Calculated density, lattice parameter a and minimum direct gap for crystals with the rock-salt structure

16 crystals with the rock-salt structure with their density, lattice parameter a and minimum direct gap, calculated with r2SCAN+rVV10 in VASP. Mean atomic mass: from the formula, not from the calculations.

```
crystal  density (g/cm³)  a (Å)  minimum direct gap (eV)  mean atomic mass (u)
AlN                  4.2  4.030                      6.6                  20.5
ScN                  4.3  4.500                      1.3                  29.5
LuN                 12.0  4.714                      1.2                  94.5
LiCl                 2.2  5.075                      7.4                  21.2
LaN                  6.9  5.289                      0.2                  76.5
LiBr                 3.6  5.439                      5.9                  43.4
MgSe                 4.2  5.449                      3.5                  51.6
CaS                  2.6  5.680                      3.6                  36.1
NaBr                 3.4  5.886                      5.0                  51.4
MgTe                 4.9  5.925                      2.8                  76.0
RbH                  2.7  5.953                      3.2                  43.2
YbTe                 8.1  6.274                      2.8                 150.3
PbTe                 8.1  6.491                      1.0                 167.4
KBr                  2.8  6.545                      5.0                  59.5
KI                   3.2  7.014                      4.6                  83.0
RbI                  3.6  7.318                      4.4                 106.2
```

Mostly, a crystal with a larger minimum direct gap has a lower density. An exception is AlN: its minimum direct gap is larger than that of RbH (6.6 eV against 3.2 eV), yet its density is higher (4.2 g/cm³ against 2.7 g/cm³).

Likewise, LiBr has a larger minimum direct gap than CaS (5.9 eV against 3.6 eV) but a higher density (3.6 g/cm³ against 2.6 g/cm³). Mean density: 7.0 g/cm³ for the 3 crystals that contain tellurium, 4.3 g/cm³ for the rest. In LiBr 3.6 g/cm³, NaBr 3.4 g/cm³, KBr 2.8 g/cm³, one element moves down its group and density falls at each step. LuN tops the table in density with 12.0 g/cm³, and LiCl comes last with 2.2 g/cm³.